### Computed maximum atomic spin moment, change in volume per atom, distance to the site's neighbours and density of states near the Fermi level for chromium-doped crystals

For 10 chromium-doped crystals, the maximum atomic spin moment, change in volume per atom, distance to the site's neighbours and density of states near the Fermi level were obtained from PBEsol calculations in the unnamed code and are collected in the following table.

\begin{tabular}{lrrrrrr}
\hline
crystal & crystal structure & defect & max. spin moment of an atom (μB) & change in volume (\%) & mean distance to neighbours (Å) & DOS within 0.4 eV of the Fermi level (states/eV per atom) \\
\hline
Rh2WO6 & P4\_2/mnm & Cr-doped, cell of 36 atoms & 1.45 & -1.523 & 1.91 & 0.3 \\
TiAs & NiAs type & Cr-doped, −0.8\% biaxial strain in the (0001) plane, cell of 36 atoms & 2.18 & -0.390 & 2.52 & 0.8 \\
TaNbC2 & C2/m & Cr-doped, cell of 32 atoms & 1.59 & -1.069 & 2.17 & 0.4 \\
MoN & WC type & Cr-doped, cell of 36 atoms & 1.35 & -0.892 & 2.14 & 0.5 \\
FeCo2Si & Heusler & Cr-doped, cell of 32 atoms & 2.76 & 0.365 & 2.44 & 1.0 \\
Ti & hcp & Cr-doped, cell of 36 atoms & 2.30 & -0.711 & 2.83 & 1.3 \\
Ir3W & P6\_3/mmc & Cr-doped, cell of 24 atoms & 1.25 & -0.916 & 2.71 & 0.6 \\
Nb4Al3 & P6/mmm & Cr-doped, cell of 28 atoms & 2.91 & -0.764 & 3.02 & 0.8 \\
HfTi2VO8 & Cmm2 & Cr-doped, cell of 24 atoms & 2.19 & 0.473 & 1.96 & 0.3 \\
WN & WC type & Cr-doped, cell of 36 atoms & 1.77 & -0.724 & 2.19 & 0.5 \\
\hline
\end{tabular}

The smallest maximum atomic spin moment is obtained for Cr-doped Ir3W, with 1.25 μB, and the largest for Cr-doped Nb4Al3, with 2.91 μB. In most cases, the maximum atomic spin moment is larger where the change in volume per atom is larger. This tendency does not hold for Cr-doped TiAs and Cr-doped Nb4Al3. Although Cr-doped TiAs has the larger change in volume per atom of the two (-0.390 % against -0.764 %), its maximum atomic spin moment, 2.18 μB, is smaller than that of Cr-doped Nb4Al3, 2.91 μB. Another deviation is observed for Cr-doped MoN, whose change in volume per atom is larger than that of Cr-doped TaNbC2 (-0.892 % versus -1.069 %). Nevertheless, the maximum atomic spin moment obtained for Cr-doped MoN, 1.35 μB, is smaller than the 1.59 μB found for Cr-doped TaNbC2. When the crystals are grouped, the 3 that contain tungsten show a mean maximum atomic spin moment of 1.49 μB, while the remainder show 2.18 μB.